### Transverse speed of sound and Poisson's ratio of crystals that contain zirconium

For 16 crystals that contain zirconium, the transverse speed of sound and Poisson's ratio were calculated with SevenNet-l3i5, using SevenNet 0.13.0. The values are given in the table below.

```json
[
  {"crystal": "ZrTiC2", "structure": "P4/nmm", "transverse speed of sound (km/s)": 5.26, "Poisson's ratio": 0.2046},
  {"crystal": "ZrGe5N8", "structure": "R-3m", "transverse speed of sound (km/s)": 4.31, "Poisson's ratio": 0.2526},
  {"crystal": "Ba2ZrHfO6", "structure": "P4/mmm", "transverse speed of sound (km/s)": 3.64, "Poisson's ratio": 0.2470},
  {"crystal": "Mg2ZrHfO6", "structure": "P4/mmm", "transverse speed of sound (km/s)": 3.63, "Poisson's ratio": 0.3202},
  {"crystal": "Zr2Si2SO7", "structure": "Cm", "transverse speed of sound (km/s)": 3.57, "Poisson's ratio": 0.2874},
  {"crystal": "ZrCrN2", "structure": "P-3m1", "transverse speed of sound (km/s)": 3.42, "Poisson's ratio": 0.3112},
  {"crystal": "ZrWN2", "structure": "P-3m1", "transverse speed of sound (km/s)": 3.14, "Poisson's ratio": 0.3503},
  {"crystal": "Zr3O2", "structure": "R-3c", "transverse speed of sound (km/s)": 3.03, "Poisson's ratio": 0.3713},
  {"crystal": "ZrHfGe2O8", "structure": "Cm", "transverse speed of sound (km/s)": 3.00, "Poisson's ratio": 0.3562},
  {"crystal": "ZrHfGe2O8", "structure": "C222", "transverse speed of sound (km/s)": 3.00, "Poisson's ratio": 0.3552},
  {"crystal": "ZrHfCoNi3Si4", "structure": "P2", "transverse speed of sound (km/s)": 2.73, "Poisson's ratio": 0.3674},
  {"crystal": "ZrGe2S2O4", "structure": "P1", "transverse speed of sound (km/s)": 2.42, "Poisson's ratio": 0.2477},
  {"crystal": "ZrSi3Ge2C2", "structure": "Pm", "transverse speed of sound (km/s)": 2.41, "Poisson's ratio": 0.3994},
  {"crystal": "Zr2HfNbO8", "structure": "Amm2", "transverse speed of sound (km/s)": 2.31, "Poisson's ratio": 0.3930},
  {"crystal": "Zr6In2Ni", "structure": "P-62m", "transverse speed of sound (km/s)": 1.82, "Poisson's ratio": 0.3844},
  {"crystal": "Zr2CuPt", "structure": "P4/mmm", "transverse speed of sound (km/s)": 1.64, "Poisson's ratio": 0.4031}
]
```

Of the crystals listed, Zr2CuPt has the highest Poisson's ratio, at 0.4031, and ZrTiC2 the lowest, at 0.2046. For most entries, a higher transverse speed of sound is accompanied by a lower Poisson's ratio. This does not hold for ZrWN2 and ZrGe2S2O4. The transverse speed of sound of ZrWN2 is higher (3.14 km/s against 2.42 km/s), but its Poisson's ratio is higher (0.3503 against 0.2477). A similar transverse speed of sound does not imply a similar Poisson's ratio: ZrGe2S2O4 and ZrSi3Ge2C2, at 2.42 km/s and 2.41 km/s, have a Poisson's ratio of 0.2477 and 0.3994 respectively.